# Results for crystals of 5 elements: volume per atom and bulk modulus

For 12 crystals of 5 elements, the volume per atom and bulk modulus were calculated with PET-OMAD-S using UPET 0.3.1, and the results are given below.

| crystal | structure | volume per atom (Å³) | bulk modulus (GPa) |
|---|---|---|---|
| ZrHf4NbC2N4 | Amm2 | 11.569 | 252.9 |
| Hf4TiTaNb2Si8 | Cmmm | 16.200 | 144.8 |
| Mg4HfSi2SnN8 | P1 | 12.125 | 142.2 |
| ScAlGaBP4 | Pm | 18.403 | 77.2 |
| Al3Ga3Sb2As2P2 | Pc | 23.779 | 61.6 |
| Al2In2SbAs2P | C2 | 26.047 | 59.0 |
| Al3Ga5InSb3As6 | P31m | 25.228 | 57.5 |
| Zn3HgTeSe2S | Pm | 24.418 | 56.5 |
| CdCu2SnTeSe3 | Amm2 | 25.328 | 56.1 |
| In2CdSnAs3P | Cc | 27.390 | 54.9 |
| Mg2Cd2HgSe4S | Pm | 26.719 | 50.3 |
| Mg2Cd2P2BrCl | C2 | 27.240 | 26.4 |

The volume per atom ranges from 11.569 Å³ for ZrHf4NbC2N4 to 27.390 Å³ for In2CdSnAs3P. Crystals with a larger volume per atom tend to have a lower bulk modulus. An exception to this tendency is Al2In2SbAs2P: its volume per atom is larger than that of Zn3HgTeSe2S (26.047 Å³ against 24.418 Å³), yet its bulk modulus is higher (59.0 GPa against 56.5 GPa). A mean volume per atom of 13.298 Å³ is obtained for the 3 crystals that contain hafnium, compared with 24.950 Å³ for the others.